For 7 point defects in crystals that contain nitrogen, the gap between filled and empty levels, defect formation energy and maximum atomic spin moment were computed with PBEsol in GPAW. The table shows them.

\begin{tabular}{lrrrrr}
\hline
crystal & crystal structure & defect & gap between filled and empty levels (eV) & defect formation energy (eV) & max. spin moment of an atom (μB) \\
\hline
AlN & wurtzite & H interstitial, cell of 49 atoms & 0.909 & 2.669 & 0.2 \\
Y3Al2InN6 & P31m & Al vacancy, cell of 35 atoms & 0.210 & 8.264 & 0.2 \\
Al2B3N5 & Cm & N vacancy (site 5 of 5), cell of 29 atoms & 0.177 & 6.233 & 0.1 \\
ScAl4InN6 & P3m1 & N vacancy (site 5 of 6), cell of 35 atoms & 0.077 & 4.227 & 0.1 \\
Mg2SiSnN4 & I-4 & Mg-on-Sn antisite, cell of 32 atoms & 0.000 & 2.156 & 0.1 \\
SiGe5N8 & Pm & Ge vacancy (site 3 of 5), cell of 27 atoms & 0.000 & 9.526 & 0.3 \\
Sc2AlInN4 & P3m1 & Al vacancy, cell of 31 atoms & 0.000 & 8.187 & 0.2 \\
\hline
\end{tabular}

Sorting by gap between filled and empty levels does not sort the defect formation energy in any recognizable way. Defect energies are for neutral defects, with atoms exchanged with the pure elements.